**Crystals of space group P-4m2 and their calculated lattice parameter a and density**

For 13 crystals of space group P-4m2, the lattice parameter a and density were calculated with Stillinger-Weber, using LAMMPS, and the results are collected in the table.

```json
[
  {"crystal": "Zn2SeS", "a (Å)": 3.918, "density (g/cm³)": 4.7},
  {"crystal": "Zn4Se3S", "a (Å)": 3.962, "density (g/cm³)": 5.0},
  {"crystal": "Zn4TeS3", "a (Å)": 3.985, "density (g/cm³)": 4.6},
  {"crystal": "Zn3CdTe2S2", "a (Å)": 4.120, "density (g/cm³)": 5.2},
  {"crystal": "Cd3HgS4", "a (Å)": 4.129, "density (g/cm³)": 5.6},
  {"crystal": "Zn6Te4SeS", "a (Å)": 4.172, "density (g/cm³)": 5.4},
  {"crystal": "Hg4TeS3", "a (Å)": 4.213, "density (g/cm³)": 7.9},
  {"crystal": "Zn6Te5Se", "a (Å)": 4.252, "density (g/cm³)": 5.6},
  {"crystal": "Hg4Se3S", "a (Å)": 4.258, "density (g/cm³)": 8.1},
  {"crystal": "Hg2TeS", "a (Å)": 4.324, "density (g/cm³)": 8.0},
  {"crystal": "Hg2TeSe", "a (Å)": 4.430, "density (g/cm³)": 8.2},
  {"crystal": "ZnCd3Te4", "a (Å)": 4.512, "density (g/cm³)": 5.8},
  {"crystal": "Cd3HgTe4", "a (Å)": 4.578, "density (g/cm³)": 6.4}
]
```

As a rule, where the lattice parameter a is larger, the density is higher too. The tendency does not hold for ZnCd3Te4 compared with Hg4Se3S. With 4.512 Å its lattice parameter a is larger than the 4.258 Å of Hg4Se3S, while its density of 5.8 g/cm³ is lower than 8.1 g/cm³. No crystal here exceeds Hg2TeSe in density, which reaches 8.2 g/cm³, and none falls below Zn4TeS3, which comes to 4.6 g/cm³.